**Data brief on crystals of space group Pmn2_1: mean nearest-neighbour distance and density**

Below are the mean nearest-neighbour distance and density of 14 crystals of space group Pmn2_1, each calculated with CHGNet 0.3.0 using the chgnet package. I cannot tell from these calculations whether all the crystals listed can be made. Some of them exist only on paper.

| crystal | mean nearest-neighbour distance (Å) | density (g/cm³) |
|---|---|---|
| ZnSiB2C | 1.8263 | 3.24 |
| VWO5 | 1.8379 | 5.55 |
| SnSiO4 | 1.8744 | 5.73 |
| TiCrO4 | 1.8906 | 3.99 |
| GaAl3N4 | 1.9095 | 3.94 |
| TiGeO4 | 1.9287 | 4.99 |
| FeNiB2 | 1.9590 | 7.05 |
| FeCoB2 | 1.9625 | 7.19 |
| InAlN2 | 1.9666 | 5.40 |
| HfGeO4 | 1.9674 | 7.78 |
| GaInP2 | 2.4221 | 4.44 |
| PtIrSiGe | 2.4497 | 12.90 |
| Ti2NiIrSi2 | 2.4510 | 7.93 |
| InNi2Sb | 2.5749 | 8.70 |

PtIrSiGe has the highest density here (12.90 g/cm³), while ZnSiB2C has the lowest (3.24 g/cm³). As a rule, the mean nearest-neighbour distance is larger where the density is higher, with some exceptions. Compare SnSiO4 with GaInP2: SnSiO4 has the higher density (5.73 g/cm³ versus 4.44 g/cm³), but a mean nearest-neighbour distance (1.8744 Å) that is smaller than that of GaInP2 (2.4221 Å). For HfGeO4 and Ti2NiIrSi2, a near match in density (7.78 g/cm³, 7.93 g/cm³) comes with a clear gap in mean nearest-neighbour distance (1.9674 Å, 2.4510 Å).